### Calculated densities for crystals that contain tellurium

I ran vdW-DF-cx calculations in SIESTA 5.4.2 for 13 crystals that contain tellurium, and the table gives their densities. I did not calculate the mean atomic mass. It comes directly from the chemical formula.

| crystal | structure | mean atomic mass (u) | density (g/cm³) |
|---|---|---|---|
| Pb2TeS | R-3m | 143.5 | 7.9 |
| TaNbTe3S | P3m1 | 114.8 | 7.7 |
| ZrHfTe3Se3 | Pm | 111.2 | 7.1 |
| Fe4Te3Se | P4mm | 85.6 | 7.1 |
| Ge2PbTe3 | Immm | 122.5 | 6.9 |
| Te2Se | C2 | 111.4 | 6.2 |
| Cd2TeSe | P-4m2 | 107.8 | 5.8 |
| Ti4Te3Se3S2 | P3m1 | 72.9 | 5.4 |
| Cd2TeS | P3m1 | 96.1 | 5.3 |
| Mg2GaCuTe4 | I-42m | 86.5 | 4.7 |
| Al2TeS | P4/mmm | 53.4 | 4.1 |
| Mg4Te3Se | P3m1 | 69.9 | 3.6 |
| Mg2TeSe | I-42d | 63.8 | 3.5 |

- Where the density is higher, the mean atomic mass is mostly higher too.
- Against this trend, Fe4Te3Se has a mean atomic mass of 85.6 u, which is lower than the 107.8 u of Cd2TeSe, although its density of 7.1 g/cm³ is higher than the 5.8 g/cm³ of Cd2TeSe.
- The volume per atom of Cd2TeSe is 31.096 Å³, while that of Fe4Te3Se is 20.151 Å³. This difference is why Cd2TeSe is less dense despite its heavier atoms.
- Another exception concerns Ti4Te3Se3S2 and Mg2GaCuTe4: Ti4Te3Se3S2 has the higher density (5.4 g/cm³ against 4.7 g/cm³), yet its mean atomic mass of 72.9 u is lower than the 86.5 u of Mg2GaCuTe4.
- Density is mean atomic mass over volume per atom, so Mg2GaCuTe4 can be less dense than Ti4Te3Se3S2 while having heavier atoms. Its atoms take up more room, 30.721 Å³ against 22.407 Å³.
- I split the table into the 3 crystals that contain magnesium and the others. The mean density is 3.9 g/cm³ in the first group and 6.3 g/cm³ in the second.